The density of states near the Fermi level and defect formation energy in the following table were computed in GPAW with r2SCAN, for 12 point defects in crystals that contain palladium.

| crystal | crystal structure | defect | DOS within 0.4 eV of the Fermi level (states/eV per atom) | defect formation energy (eV) |
|---|---|---|---|---|
| YAlPd | P-62m | Pd vacancy (next to 3 Al and 6 Y), cell of 26 atoms | 0.64 | 2.295 |
| MgPd5P | P4/mmm | Mg-on-Pd antisite (12-fold site), cell of 28 atoms | 0.23 | -0.201 |
| SrPd2AsP | I4mm | As-on-P antisite, cell of 25 atoms | 0.40 | 0.092 |
| LiPd2Ge | Heusler | Pd-on-Ge antisite, cell of 32 atoms | 0.42 | 0.880 |
| LiPd2Sn | Heusler | Pd vacancy, cell of 31 atoms | 0.36 | 0.843 |
| Ag6AuPd | P4/mmm | Ag-on-Au antisite, cell of 32 atoms | 0.24 | 0.219 |
| AlPd6BBi | P-6 | B interstitial, cell of 28 atoms | 0.26 | 0.441 |
| Li2CdPd | Heusler | Pd-on-Cd antisite, cell of 32 atoms | 0.29 | -0.244 |
| Ca2Pd3Ge | R-3m | Ca-on-Ge antisite, cell of 24 atoms | 0.42 | 2.587 |
| PdSe | NiAs type | Se-on-Pd antisite, cell of 36 atoms | 0.53 | 1.364 |
| CdPd5As | P4/mmm | Cd interstitial, cell of 29 atoms | 0.28 | 0.774 |
| Pd2Pt2SiGe | Pmmm | Pt-on-Si antisite, cell of 24 atoms | 0.37 | 3.090 |

There is a general tendency for the density of states near the Fermi level and the defect formation energy to rise together, though not in every case. This does not hold for the As-on-P antisite in SrPd2AsP and the Cd interstitial in CdPd5As. Although the As-on-P antisite in SrPd2AsP has a higher density of states near the Fermi level, 0.40 states/eV per atom against 0.28 states/eV per atom, its defect formation energy of 0.092 eV is lower than the 0.774 eV of the Cd interstitial in CdPd5As. The same happens with the Pd-on-Cd antisite in Li2CdPd and the Ag-on-Au antisite in Ag6AuPd. Although the Pd-on-Cd antisite in Li2CdPd has a higher density of states near the Fermi level than the Ag-on-Au antisite in Ag6AuPd (0.29 states/eV per atom versus 0.24 states/eV per atom), it has a defect formation energy of -0.244 eV, which is lower than the 0.219 eV found for the Ag-on-Au antisite in Ag6AuPd. The defects are neutral, and their energies are for atoms exchanged with the pure elements.